### Computed values for films that contain hydrogen: band gap, electron affinity and surface energy

This table gives calculated values of the band gap, electron affinity and surface energy for 6 films that contain hydrogen. The calculations were carried out with PBE in the unnamed plane-wave code.

```
crystal        crystal structure    film  band gap (eV)  electron affinity (eV)  surface energy (J/m²)
AgHF2(10-10)                R-3m   8.9 Å            0.9                     5.4                   0.24
CaH2(100)                   Pnma   8.9 Å            3.2                     2.2                   0.54
InHO2(100)                Pmn2_1  11.7 Å            1.5                     4.9                   1.11
LaHS(100)                 P4/nmm  12.2 Å            0.8                     3.0                   0.90
RbBH4(001)                 F-43m  10.4 Å            5.6                     0.9                   0.09
NaHClF(11-20)                R3m   4.1 Å            5.3                     2.2                   0.08
```

In general, the electron affinity is smaller where the band gap is larger, with some exceptions. The comparison of AgHF2(10-10) with LaHS(100) runs against this pattern. Although AgHF2(10-10) has a larger band gap (0.9 eV versus 0.8 eV), its electron affinity of 5.4 eV is larger than that of LaHS(100) (3.0 eV). The values of electron affinity span the interval between RbBH4(001), at 0.9 eV, and AgHF2(10-10), at 5.4 eV.